Density of states near the Fermi level, surface energy, mean nearest-neighbour distance and maximum atomic spin moment for films with (001) faces

Calculations with PBEsol in VASP 6.6.1 provided the density of states near the Fermi level, surface energy, mean nearest-neighbour distance and maximum atomic spin moment for the 7 films with (001) faces in the following table.

```
crystal      crystal structure    film  DOS within 0.2 eV of the Fermi level (states/eV per atom)  surface energy (J/m²)  mean nearest-neighbour distance (Å)  max. spin moment of an atom (μB)
NiCu(001)                 C2/m   3.8 Å                                                       1.79                  2.063                               2.4205                              0.27
Ni(001)                    fcc   3.5 Å                                                       1.70                  2.579                               2.3674                              0.71
Ni2Pd(001)                C2/c  10.5 Å                                                       1.68                  1.923                               2.4949                              0.78
Co5Ni(001)                P2/m   6.0 Å                                                       1.42                  2.608                               2.4206                              1.72
CoPt(001)                 C2/m  13.3 Å                                                       1.18                  2.356                               2.5366                              1.95
Co(001)                    fcc  20.8 Å                                                       1.16                  2.916                               2.4295                              1.80
Fe3Ni2(001)               Immm  13.1 Å                                                       0.93                  2.528                               2.4092                              2.61
```

Among these crystals, the highest density of states near the Fermi level belongs to NiCu(001), at 1.79 states/eV per atom, and the lowest to Fe3Ni2(001), at 0.93 states/eV per atom. Across the table, maximum atomic spin moment and density of states near the Fermi level tend to move in opposite directions: where the maximum atomic spin moment is larger, the density of states near the Fermi level is mostly lower. Compared with Co(001), CoPt(001) has the larger maximum atomic spin moment (1.95 μB against 1.80 μB), but its density of states near the Fermi level, 1.18 states/eV per atom, is higher than the 1.16 states/eV per atom of Co(001).